For 19 point defects in crystals that contain zinc, the gap between filled and empty levels and defect formation energy were calculated with PBEsol using Quantum ESPRESSO, and the results are gathered in the following table.

| crystal | crystal structure | defect | gap between filled and empty levels (eV) | defect formation energy (eV) |
|---|---|---|---|---|
| Zn2Al3GaO8 | R-3m | Ga-on-Zn antisite, cell of 28 atoms | 0.000 | 1.534 |
| MgZn4O5 | R-3m | O vacancy (site 1 of 3), cell of 39 atoms | 0.294 | 5.212 |
| ZnSiN2 | R-3m | N vacancy, cell of 27 atoms | 0.000 | 3.821 |
| MgZn2CdO4 | Pm | Cd-on-Mg antisite, cell of 32 atoms | 0.550 | 3.289 |
| ZnCdO2 | R3m | O vacancy (next to 3 Cd and 1 Zn), cell of 27 atoms | 1.268 | 1.938 |
| ZnSiO3 | C2/m | Si vacancy, cell of 29 atoms | 0.000 | 12.257 |
| HgZnTe2 | P-4m2 | Zn vacancy, cell of 31 atoms | 0.000 | 1.827 |
| ZnS | zinc blende | S-on-Zn antisite, cell of 32 atoms | 1.472 | 5.461 |
| Zn4SeS3 | P3m1 | S vacancy (site 2 of 3), cell of 31 atoms | 1.216 | 3.778 |
| Zn4SiGeO8 | I-4 | Si interstitial, cell of 29 atoms | 2.131 | 1.822 |
| TiZnO3 | R-3 | Li interstitial, cell of 41 atoms | 0.000 | -0.283 |
| V2ZnO6 | C2 | V-on-Zn antisite, cell of 36 atoms | 0.024 | -1.846 |
| Zn3Hg3TeSe5 | P3m1 | Hg vacancy (next to 1 Se and 3 Te), cell of 35 atoms | 0.000 | 0.273 |
| ZnCd2SeS2 | P3m1 | Se vacancy (site 2 of 2), cell of 35 atoms | 0.983 | 1.989 |
| MgZn5O6 | P3m1 | Mg-on-Zn antisite (site 5 of 5), cell of 36 atoms | 1.054 | -2.425 |
| Zn2GeSnO6 | R3 | Sn-on-Zn antisite (site 2 of 2), cell of 40 atoms | 0.414 | 2.238 |
| ZnHgS2 | P3m1 | Hg vacancy, cell of 35 atoms | 0.000 | 2.133 |
| Zn2SeS | P3m1 | Zn vacancy (site 1 of 6), cell of 35 atoms | 0.000 | 3.025 |
| MgZnCd2O4 | R3m | Mg-on-Cd antisite (site 2 of 2), cell of 32 atoms | 0.408 | -3.366 |

Within this set, the Si vacancy in ZnSiO3 has the highest defect formation energy, at 12.257 eV, whereas the Mg-on-Cd antisite in MgZnCd2O4 has the lowest defect formation energy, at -3.366 eV. No clear relation between the defect formation energy and the gap between filled and empty levels emerges from these results.

Although the defect formation energy of the Zn vacancy in HgZnTe2 (1.827 eV) is almost identical to that of the Si interstitial in Zn4SiGeO8 (1.822 eV), the two differ markedly in gap between filled and empty levels, with 0.000 eV against 2.131 eV. The mean defect formation energy is 5.967 eV among the 3 crystals that contain silicon and 1.549 eV among those that do not.

The defects considered here are neutral, and their energies refer to atoms exchanged with the pure elements.